Crystals of space group Pm-3 that contain arsenic and their formation energy and density of states near the Fermi level

So far, 6 crystals of space group Pm-3 that contain arsenic have been calculated with PBE in GPAW 26.7.0, and their formation energy and density of states near the Fermi level are listed in the table. Unlike the other columns, the mean atomic mass comes from the formula and not from the calculations.

```
crystal  formation energy (eV/atom)  DOS within 0.2 eV of the Fermi level (states/eV per atom)  mean atomic mass (u)
InMo6As                      0.0605                                                        0.5                  95.7
Mo6SnAs                      0.0265                                                        0.6                  96.2
Mo6SiAs                     -0.1772                                                        0.5                  84.8
V6AlAs                      -0.2955                                                        1.5                  50.9
Nb6SiAs                     -0.3813                                                        1.0                  82.6
V6SiAs                      -0.4594                                                        1.1                  51.1
```

As a rule, a higher mean atomic mass goes along with a higher formation energy in this table. The trend does not hold for Mo6SnAs and InMo6As. Although Mo6SnAs has the higher mean atomic mass (96.2 u against 95.7 u), its formation energy is lower: 0.0265 eV/atom against 0.0605 eV/atom. For formation energy, the range runs from -0.4594 eV/atom for V6SiAs up to 0.0605 eV/atom for InMo6As.